**Mercury-doped crystals compared by distance to the site's neighbours and gap between filled and empty levels**

Calculations with r2SCAN+D3(BJ)-ATM, run in the unnamed code, provide the distance to the site's neighbours and gap between filled and empty levels of the 8 mercury-doped crystals in the table below.

```
crystal  crystal structure                      defect  mean distance to neighbours (Å)  gap between filled and empty levels (eV)
CdTe              wurtzite  Hg-doped, cell of 36 atoms                           2.8348                                      1.14
TiZnO3                 R-3  Hg-doped, cell of 40 atoms                           2.3142                                      3.25
ZnMoO4                P2/c  Hg-doped, cell of 24 atoms                           2.2810                                      2.22
CdSiAs2              I-42d  Hg-doped, cell of 40 atoms                           2.6418                                      1.07
ZnF2                rutile  Hg-doped, cell of 48 atoms                           2.2572                                      3.66
GaCuSe2              I-42d  Hg-doped, cell of 32 atoms                           2.6143                                      0.00
LaGaO3                R-3c  Hg-doped, cell of 30 atoms                           2.1911                                      0.00
GaS               P6_3/mmc  Hg-doped, cell of 32 atoms                           2.5289                                      0.00
```

The smallest distance to the site's neighbours belongs to Hg-doped LaGaO3 (2.1911 Å), the largest distance to the site's neighbours to Hg-doped CdTe (2.8348 Å). We find no clear pattern between the distance to the site's neighbours and the gap between filled and empty levels in these crystals. The 3 crystals that contain oxygen have a mean distance to the site's neighbours of 2.2621 Å, the others a mean of 2.5754 Å.